The table below lists the electron affinity, minimum direct gap and ionisation energy of 13 films that contain strontium. All values were calculated with PBEsol in GPAW 26.7.0.

| crystal | crystal structure | film | electron affinity (eV) | minimum direct gap (eV) | ionisation energy (eV) |
|---|---|---|---|---|---|
| SrZnCdAs2(11-20) | P3m1 | 6.5 Å | 3.6 | 0.4 | 3.95 |
| SrCaPBr(110) | – | 9 Å, Ca at the surface | 2.8 | 0.6 | 3.34 |
| SrCuO2(001) | Cmcm | 7.8 Å | 3.4 | 0.6 | 3.97 |
| SrAl2Si2(11-20) | P-3m1 | 4.2 Å | 3.4 | 0.9 | 4.10 |
| BaSrZnAs2(11-20) | P3m1 | 6.6 Å | 2.9 | 0.9 | 3.81 |
| Sr2MgH6(10-10) | P-3m1 | 14.1 Å | 1.2 | 1.6 | 2.80 |
| SrCeO3(11-20) | P3m1 | 3.8 Å | 2.5 | 2.0 | 4.49 |
| SrS(001) | rock salt | 14.9 Å | 2.2 | 2.4 | 4.58 |
| SrCaTi2O6(100) | I-42m | 8.1 Å | 3.7 | 2.5 | 6.21 |
| SrO(001) | rock salt | 12.8 Å | 1.1 | 2.6 | 3.66 |
| Sr2CN2Cl2(010) | C2/m | 6.3 Å | 1.5 | 3.1 | 4.65 |
| SrHBr(100) | P4/nmm | 12.5 Å | 1.5 | 3.6 | 5.06 |
| SrCl2(010) | Pnnm | 16.6 Å | 2.6 | 5.0 | 7.51 |

Among these crystals the minimum direct gap is largest for SrCl2(010) and smallest for SrZnCdAs2(11-20), with values of 5.0 eV and 0.4 eV. Broadly, the minimum direct gap follows the ionisation energy: a higher ionisation energy mostly goes with a larger minimum direct gap.

SrZnCdAs2(11-20) and Sr2MgH6(10-10) show an exception. The ionisation energy is higher for SrZnCdAs2(11-20) (3.95 eV, against 2.80 eV for Sr2MgH6(10-10)), yet the minimum direct gap of SrZnCdAs2(11-20) is smaller: 0.4 eV against 1.6 eV. SrAl2Si2(11-20) and SrO(001) likewise go against the tendency. Of the two, SrAl2Si2(11-20) has the higher ionisation energy (4.10 eV, compared with 3.66 eV for SrO(001)), and still its minimum direct gap of 0.9 eV is smaller than the 2.6 eV of SrO(001).